GPAW 26.7.0 calculations at the HSE06@PBE level provide the maximum gap near the Fermi level and maximum atomic spin moment listed here for 11 chlorine vacancies in crystals that contain chlorine. All calculations start from structures relaxed with PBEsol.

```json
[
  {"crystal": "BaClF", "crystal structure": "P4/nmm", "defect": "Cl vacancy, cell of 23 atoms", "max. gap near the Fermi level (eV)": 5.200, "max. spin moment of an atom (μB)": 0.016},
  {"crystal": "KCl", "crystal structure": "Immm", "defect": "Cl vacancy, −1% biaxial strain in the (110) plane, cell of 31 atoms", "max. gap near the Fermi level (eV)": 4.970, "max. spin moment of an atom (μB)": 0.007},
  {"crystal": "BaCl2", "crystal structure": "Pnma", "defect": "Cl vacancy (3-fold site), cell of 23 atoms", "max. gap near the Fermi level (eV)": 4.861, "max. spin moment of an atom (μB)": 0.019},
  {"crystal": "NaLiCl2", "crystal structure": "P4/mmm", "defect": "Cl vacancy (next to 4 Li and 2 Na), cell of 31 atoms", "max. gap near the Fermi level (eV)": 4.806, "max. spin moment of an atom (μB)": 0.021},
  {"crystal": "NaCl", "crystal structure": "rock salt", "defect": "Cl vacancy, cell of 31 atoms", "max. gap near the Fermi level (eV)": 4.753, "max. spin moment of an atom (μB)": 0.014},
  {"crystal": "LiCl", "crystal structure": "Immm", "defect": "Cl vacancy, +1.5% biaxial strain in the (110) plane, cell of 53 atoms", "max. gap near the Fermi level (eV)": 4.529, "max. spin moment of an atom (μB)": 0.014},
  {"crystal": "BaHCl", "crystal structure": "P4/nmm", "defect": "Cl vacancy, cell of 23 atoms", "max. gap near the Fermi level (eV)": 3.251, "max. spin moment of an atom (μB)": 0.015},
  {"crystal": "Li6BrCl5", "crystal structure": "P2/m", "defect": "Cl vacancy (site 2 of 3), cell of 23 atoms", "max. gap near the Fermi level (eV)": 3.249, "max. spin moment of an atom (μB)": 0.016},
  {"crystal": "Cs2SnCl6", "crystal structure": "Fm-3m", "defect": "Cl vacancy, cell of 35 atoms", "max. gap near the Fermi level (eV)": 2.352, "max. spin moment of an atom (μB)": 0.203},
  {"crystal": "K2PtCl6", "crystal structure": "Fm-3m", "defect": "Cl vacancy, cell of 35 atoms", "max. gap near the Fermi level (eV)": 1.843, "max. spin moment of an atom (μB)": 0.458},
  {"crystal": "Sr2NCl", "crystal structure": "R-3m", "defect": "Cl vacancy, +1% biaxial strain in the (0001) plane, cell of 27 atoms", "max. gap near the Fermi level (eV)": 0.994, "max. spin moment of an atom (μB)": 0.013}
]
```

No clear relation between maximum gap near the Fermi level and maximum atomic spin moment can be seen in this table. Maximum gap near the Fermi level ranges from 0.994 eV for the Cl vacancy in Sr2NCl to 5.200 eV for the Cl vacancy in BaClF.